## Films with (10-10) faces that contain nitrogen compared by work function and surface energy

The table below lists the work function and surface energy of 16 films with (10-10) faces that contain nitrogen, all calculated with r2SCAN in VASP.

```
crystal          crystal structure    film  work function (eV)  surface energy (J/m²)
Ta5NbN6(10-10)               P-62m   4.5 Å                4.70                    3.5
Nb6C5N(10-10)                P-31m   4.6 Å                4.04                    3.4
HfTi2CN2(10-10)              P-3m1   5.4 Å                4.08                    3.1
HfTiN2(10-10)                P-3m1   3.6 Å                3.45                    2.8
ZrTi2N3(10-10)               P-3m1   5.3 Å                4.09                    2.7
YZrN2(10-10)                  R-3m   9.5 Å                3.72                    2.6
Hf2AlN(10-10)             P6_3/mmc  13.7 Å                3.92                    2.6
Cr2N(10-10)                  P-31m  12.3 Å                4.29                    2.5
HfN(10-10)               NiAs type  13.5 Å                3.95                    2.3
VMoN2(10-10)                 P-3m1   9.6 Å                4.31                    2.2
NbN(10-10)               NiAs type   7.5 Å                4.07                    2.2
ZrVN2(10-10)                  R-3m   3.6 Å                3.70                    2.1
TiMoN2(10-10)                P-3m1   9.8 Å                4.20                    2.0
ZrV2N3(10-10)                P-3m1   7.8 Å                4.39                    1.9
ZnGeN2(10-10)                 R-3m   5.1 Å                5.49                    1.5
MgSc2N(10-10)             P6_3/mmc  11.1 Å                3.12                    1.5
```

Sorting by surface energy leaves the work function scattered without a clear pattern. Of all the crystals in the table, ZnGeN2(10-10) has the largest work function at 5.49 eV, while MgSc2N(10-10) has the smallest work function at 3.12 eV.